**Table of minimum direct gaps for crystals that contain barium**

I used FLEUR with PW91 to calculate the minimum direct gaps of 10 crystals that contain barium, and the table lists the results. All structures had first been relaxed using PBEsol. The mean atomic mass is fixed by the formula of each crystal and is therefore not a calculated result.

```
crystal	structure	mean atomic mass (u)	minimum direct gap (eV)
BaS	rock salt	84.7	2.3
BaHf2PbO6	Pmm2	79.8	3.8
Ba3ZrPb2O9	P-3m1	70.8	1.2
Ba2HfTiO6	P4/mmm	59.7	2.5
BaHCl	P6_3/mmc	57.9	3.5
Ba2TiSnO6	Fm-3m	53.7	3.0
BaSrF4	R-3m	50.2	7.0
Ba3ZrTi2O9	P-3m1	49.5	2.3
BaSrTi2O6	Fm-3m	41.7	1.9
Ba2Na2H3F3	P-4m2	38.1	3.6
```

The mean atomic mass does not follow the minimum direct gap in any evident way here. The minimum direct gap is largest for BaSrF4 and smallest for Ba3ZrPb2O9, with values of 7.0 eV and 1.2 eV.